# Band gap, electron affinity and ionisation energy for a set of films that contain gallium

For 8 films that contain gallium, we collect here the band gap, electron affinity and ionisation energy as obtained from PBE0@PBE calculations carried out in GPAW 26.7.0. Structural relaxation had been carried out beforehand with LDA, and these structures were used without change.

| crystal | crystal structure | film | band gap (eV) | electron affinity (eV) | ionisation energy (eV) |
|---|---|---|---|---|---|
| GaSb(110) | zinc blende | 4.3 Å | 2.191 | 3.3 | 5.456 |
| AlGaSbAs(11-20) | R3m | 8.3 Å | 1.992 | 3.5 | 5.535 |
| Al3GaSbAs3(010) | Cm | 8.1 Å | 2.199 | 3.6 | 5.821 |
| Ga2InAs3(100) | Imm2 | 4.1 Å | 2.885 | 3.0 | 5.904 |
| Ga3AlAs4(010) | Cm | 5.9 Å | 2.141 | 4.0 | 6.095 |
| GaN(110) | zinc blende | 7.9 Å | 3.584 | 3.4 | 6.969 |
| Ga2S3(010) | Cc | 6.3 Å | 3.775 | 3.7 | 7.468 |
| AlGaO3(100) | C2/m | 11.5 Å | 5.905 | 2.6 | 8.478 |

The highest ionisation energy in the table belongs to AlGaO3(100) (8.478 eV), and the lowest to GaSb(110) (5.456 eV). In most cases, a crystal with a larger band gap than another also has a higher ionisation energy. An example of an exception is provided by Al3GaSbAs3(010) and Ga3AlAs4(010). The band gap is larger for Al3GaSbAs3(010) (2.199 eV) than for Ga3AlAs4(010) (2.141 eV), but the ionisation energy is lower for Al3GaSbAs3(010), at 5.821 eV against 6.095 eV. If we separate the 3 crystals that contain antimony from the rest, their mean ionisation energy is 5.604 eV, against 6.983 eV for the others.